### Table: density, minimum optical phonon frequency, maximum zone-centre phonon frequency without LO shift and volume per atom for crystals that contain antimony

For 13 crystals that contain antimony I calculated the density, minimum optical phonon frequency, maximum zone-centre phonon frequency without LO shift and volume per atom with PBEsol, using the unnamed code, and the following table sets out the results.

```
crystal      structure  density (g/cm³)  min. optical phonon at Γ (cm⁻¹)  max. phonon at Γ, no LO shift (cm⁻¹)  volume per atom (Å³)
AlGaIn4Sb6        P3m1              5.5                            23.06                                304.14                 32.66
Al2Ga2InSb5        R3m              5.1                            27.23                                318.30                 29.98
Ga2In2SbAs3         Pm              5.5                            37.61                                253.59                 26.79
Mg3BiSb           P3m1              5.0                            64.72                                240.13                 26.64
Ga2SbP             R3m              5.0                            54.49                                342.30                 24.19
Al2GaB3Sb6        P3m1              5.3                            30.48                                553.06                 23.03
Al4SbP3            R3m              3.0                            52.15                                437.54                 22.40
Ga5SbAsP3          R3m              4.8                            39.21                                358.78                 22.20
GaInSbN            R3m              6.2                            57.03                                538.92                 21.39
FeSb2             Pnnm              8.6                            89.41                                290.90                 19.29
AuPdSiSb          P3m1              9.8                            52.72                                210.12                 19.16
Zr3Ni3Sb4        I-43d              8.5                            91.16                                280.11                 18.31
TaSbO5              Pm              6.6                            64.16                                869.93                 13.74
```

The volume per atom ranges from 13.74 Å³ for TaSbO5 up to 32.66 Å³ for AlGaIn4Sb6. Where the volume per atom is larger, the minimum optical phonon frequency is mostly lower. I would point to Mg3BiSb and Ga5SbAsP3 as a case that goes against this. Although Mg3BiSb has the larger volume per atom (26.64 Å³, compared with 22.20 Å³), its minimum optical phonon frequency (64.72 cm⁻¹) is higher than that of Ga5SbAsP3 (39.21 cm⁻¹). FeSb2 and AuPdSiSb have nearly the same volume per atom (19.29 Å³ and 19.16 Å³), but their minimum optical phonon frequency differs clearly: 89.41 cm⁻¹ against 52.72 cm⁻¹. The mean volume per atom is 27.70 Å³ for the 4 crystals that contain indium and 21.00 Å³ for all others.